Results for crystals that contain tantalum: volume per atom, density and density of states near the Fermi level

For 11 crystals that contain tantalum, the volume per atom, density and density of states near the Fermi level were calculated with PBEsol using the unnamed plane-wave code, and the results are given below. Unlike the other columns, the mean atomic mass comes directly from the formula, not from the calculations.

| crystal | structure | volume per atom (Å³) | mean atomic mass (u) | density (g/cm³) | DOS within 0.2 eV of the Fermi level (states/eV per atom) |
|---|---|---|---|---|---|
| TaNbCo3Cu3 | P-6m2 | 12.192 | 80 | 10.918 | 0.82 |
| Hf2TiTaSi4 | Pmm2 | 15.920 | 87 | 9.102 | 0.57 |
| TaAl2N3O | Immm | 11.966 | 42 | 5.807 | 0.23 |
| TaC | R3m | 13.723 | 96 | 11.675 | 0.45 |
| TaSbSe4 | Cmmm | 26.308 | 103 | 6.508 | 0.27 |
| TaIr5 | C2/m | 14.512 | 190 | 21.779 | 0.86 |
| Ta2C | P-31m | 13.588 | 125 | 15.231 | 0.37 |
| HfTaNbC3 | P3m1 | 11.357 | 81 | 11.901 | 0.28 |
| TaNbC2 | P4/mmm | 10.975 | 74 | 11.267 | 0.34 |
| TaCo2Cu | P3m1 | 12.752 | 91 | 11.796 | 0.97 |
| TaAg2W | Imm2 | 16.957 | 145 | 14.212 | 0.95 |

Most crystals with a larger volume per atom also show a higher mean atomic mass, although the pattern is not strict. The tendency does not hold for Hf2TiTaSi4 and Ta2C. With 15.920 Å³ against 13.588 Å³, Hf2TiTaSi4 leads in volume per atom, while its mean atomic mass of 87 u is lower than the 125 u of Ta2C.